# Results for crystals that contain tellurium: formation energy, density and volume per atom

For 11 crystals that contain tellurium, the table reports the formation energy, density and volume per atom as calculated with vdW-DF-cx in SIESTA. The mean atomic mass listed here derives from the formula and needs no calculation.

| crystal | structure | mean atomic mass (u) | formation energy (eV/atom) | density (g/cm³) | volume per atom (Å³) |
|---|---|---|---|---|---|
| Na2V3TeS6 | P-62m | 43.23 | -1.180 | 3.83 | 18.7 |
| TaMo3TeS7 | Cm | 68.40 | -1.064 | 6.01 | 18.9 |
| KNaAl2Te4 | I422 | 78.31 | -0.784 | 4.28 | 30.4 |
| Sc2Ge2Te5 | P3m1 | 97.02 | -0.731 | 5.68 | 28.4 |
| GeSnTeSe | P4/mmm | 99.48 | -0.297 | 6.03 | 27.4 |
| TiMo4Te6Se4 | P3m1 | 100.88 | -0.336 | 7.19 | 23.3 |
| Sc3SbTe6 | R3m | 102.22 | -0.961 | 5.59 | 30.3 |
| CaY2Te4 | P2/m | 104.04 | -1.557 | 5.17 | 33.4 |
| InSiTe3 | P-31m | 105.14 | -0.215 | 5.69 | 30.7 |
| GaInTe2 | I4/mcm | 109.94 | -0.316 | 6.21 | 29.4 |
| InSb3Te4Se2 | Cm | 114.84 | -0.225 | 6.21 | 30.7 |

Of all entries, InSiTe3 has the highest formation energy (-0.215 eV/atom) and CaY2Te4 the lowest formation energy (-1.557 eV/atom). A higher density generally goes along with a higher formation energy in this table, although the trend is not strict. Compared with InSiTe3, TiMo4Te6Se4 has a higher density (7.19 g/cm³ against 5.69 g/cm³) and still a formation energy that is lower (-0.336 eV/atom against -0.215 eV/atom). The tendency fails for TaMo3TeS7 and KNaAl2Te4 too. Here TaMo3TeS7 has the higher density, 6.01 g/cm³ against 4.28 g/cm³, but its formation energy (-1.064 eV/atom) is lower than that of KNaAl2Te4 (-0.784 eV/atom). A similar density does not mean a similar formation energy: TaMo3TeS7 has 6.01 g/cm³ and -1.064 eV/atom, GeSnTeSe has 6.03 g/cm³ and -0.297 eV/atom.